This table gives the outward shift of the neighbours, defect formation energy and maximum shift of a host atom of 8 point defects in crystals that contain silicon. Every value was computed with PET-MAD-S 1.6 using UPET 0.3.1.

| crystal | crystal structure | defect | mean outward shift of neighbours (Å) | defect formation energy (eV) | max. shift of a host atom (Å) |
|---|---|---|---|---|---|
| Si7Ge3 | R3m | Ge-on-Si antisite (site 2 of 7), cell of 40 atoms | 0.04 | 0.0 | 0.0 |
| CoSi2 | fluorite | Si-on-Co antisite, cell of 24 atoms | 0.15 | 1.4 | 0.2 |
| SiSn | P3m1 | Si-on-Sn antisite (next to 4 Sn), cell of 24 atoms | -0.16 | 0.4 | 0.2 |
| Si2Ge | P3m1 | Si vacancy (site 1 of 8), cell of 47 atoms | -0.26 | 2.9 | 0.3 |
| Si3Ge2C | P3m1 | Ge vacancy (site 1 of 2), cell of 23 atoms | -0.33 | 2.4 | 0.4 |
| SiGe | Pm | Ge vacancy (site 1 of 8), cell of 31 atoms | -0.16 | 3.2 | 0.4 |
| Si5C | Imm2 | C vacancy, cell of 29 atoms | -0.10 | 2.4 | 0.4 |
| Si5Sn | P-3m1 | Si vacancy (site 1 of 5), cell of 35 atoms | -0.18 | 3.9 | 0.6 |

Values of defect formation energy range from 0.0 eV for the Ge-on-Si antisite in Si7Ge3 up to 3.9 eV for the Si vacancy in Si5Sn. As a rule, though not always, the entries with a higher defect formation energy also show a larger maximum shift of a host atom. Consider the Si vacancy in Si2Ge and the Ge vacancy in Si3Ge2C. Although the defect formation energy of the Si vacancy in Si2Ge is higher (2.9 eV against 2.4 eV), its maximum shift of a host atom is smaller: 0.3 Å against 0.4 Å.